Ionisation energy, electron affinity and minimum direct gap of films with (001) faces

Calculations with vdW-DF-C09 in SIESTA gave the ionisation energy, electron affinity and minimum direct gap listed here for 6 films with (001) faces. All calculations use crystal structures relaxed previously with PBEsol.

```
crystal       crystal structure              film  ionisation energy (eV)  electron affinity (eV)  minimum direct gap (eV)
HfO2(001)              P4_2/mnm             9.6 Å                   5.914                    1.88                    4.058
SiGeO4(001)                P2_1            14.1 Å                   7.974                    5.05                    2.939
TiO2(001)              I4_1/amd             4.8 Å                   6.025                    4.20                    2.172
Mg2ZnO3(001)               C2/m             5.7 Å                   5.702                    3.53                    2.369
SrZnO2(001)                Pnma            16.9 Å                   4.995                    2.95                    2.094
Si(001)                    C2/m  11.0 Å, H-capped                   5.022                    4.00                    1.259
```

A larger minimum direct gap is, as a rule, accompanied by a higher ionisation energy. HfO2(001) and SiGeO4(001) go against this tendency. The minimum direct gap of HfO2(001) is larger (4.058 eV against 2.939 eV), yet its ionisation energy is lower: 5.914 eV against 7.974 eV. The highest ionisation energy in the table belongs to SiGeO4(001), at 7.974 eV, and the lowest to SrZnO2(001), at 4.995 eV.